## Single layers that contain sulfur: calculated mean nearest-neighbour distance and band gap

For 8 single layers that contain sulfur, the mean nearest-neighbour distance and band gap were calculated with PW91 using GPAW, and the results are collected in the table below.

| crystal | mean nearest-neighbour distance (Å) | band gap (eV) |
|---|---|---|
| Ga2SeS | 2.435 | 1.98 |
| In2SeS | 2.609 | 1.54 |
| GeSeS | 2.494 | 0.00 |
| ZrHf2Se3S3 | 2.597 | 0.88 |
| NiSBr | 2.307 | 0.00 |
| Al2SeS | 2.400 | 2.04 |
| V2Te3S | 2.531 | 0.00 |
| Ga2TeS | 2.458 | 1.48 |

In2SeS tops the table for mean nearest-neighbour distance with 2.609 Å, while NiSBr comes last with 2.307 Å. No clear trend links the band gap to the mean nearest-neighbour distance across this set.